For 11 crystals that contain niobium, the density, formation energy and volume per atom were calculated with PET-OMat-S, using UPET. The results are given in the table below. The mean atomic mass is given by the formula of each crystal and does not come from the calculations.

```
crystal            density (g/cm³)  formation energy (eV/atom)  mean atomic mass (u)  volume per atom (Å³)
NbAl6Co (C2/m)                4.34                      −0.272                 39.22                  15.0
NaLiNbSe2 (P3m1)              4.15                      −0.686                 56.16                  22.5
TaNb3C4 (C2/m)                9.26                      −0.555                 63.46                  11.4
NbGaCo2 (P4/mmm)              8.89                      −0.211                 70.12                  13.1
TiNbGe4 (F222)                7.29                      −0.391                 71.88                  16.4
Nb2Co3Mo3 (Amm2)              9.26                       0.177                 81.31                  14.6
TaNbSi2 (Heusler)             8.70                      −0.133                 82.51                  15.8
Ta2Nb2CN2 (I-4m2)            11.37                      −0.833                 83.96                  12.3
NbCo4W (F-43m)               11.50                      −0.056                 85.41                  12.3
TaNbGaCo3 (P-6m2)            10.84                      −0.275                 86.73                  13.3
NbPt2Mo5 (P-4m2)             12.50                      −0.171                120.35                  16.0
```

The density ranges from 4.15 g/cm³ for NaLiNbSe2 to 12.50 g/cm³ for NbPt2Mo5. On the whole, a higher mean atomic mass goes together with a higher density in this table. The tendency does not hold for every pair. For TaNbSi2, the mean atomic mass is higher than for TaNb3C4 (82.51 u and 63.46 u), but the density is lower (8.70 g/cm³ and 9.26 g/cm³). The heavier atoms of TaNbSi2 would by themselves raise its density. Its volume per atom, however, is 15.8 Å³, against 11.4 Å³ for TaNb3C4, and this is what makes TaNbSi2 the less dense of the two.